Computed band gaps for crystals that contain oxygen

For this table we took 8 crystals that contain oxygen and ran HSEsol calculations in VASP to get their band gaps. All the crystal structures had been relaxed beforehand with PBEsol, and those were the structures the calculations used. The mean atomic mass in the table was not a calculated result. It followed directly from the formula.

```
crystal    structure  band gap (eV)  mean atomic mass (u)
MgZnO2          P3m1           3.40                 30.42
Sc2SiSnO7         Cm           5.67                 31.70
CaLi2GeO4      I-42m           6.02                 23.82
PrO2        fluorite           0.00                 57.64
ZrO2        P4_2/nmc           5.66                 41.07
CdCO3           R-3c           4.64                 34.48
PbTiO3          Amm2           2.99                 60.61
SrCu2O2     I4_1/amd           3.12                 49.34
```

Crystals whose mean atomic mass was higher usually had a band gap that was smaller, with some exceptions. An exception we marked was ZrO2. Its mean atomic mass of 41.07 u was higher than the 30.42 u of MgZnO2, but its band gap of 5.66 eV came out larger than the 3.40 eV of MgZnO2. For band gap, the range ran from 0.00 eV for PrO2 up to 6.02 eV for CaLi2GeO4.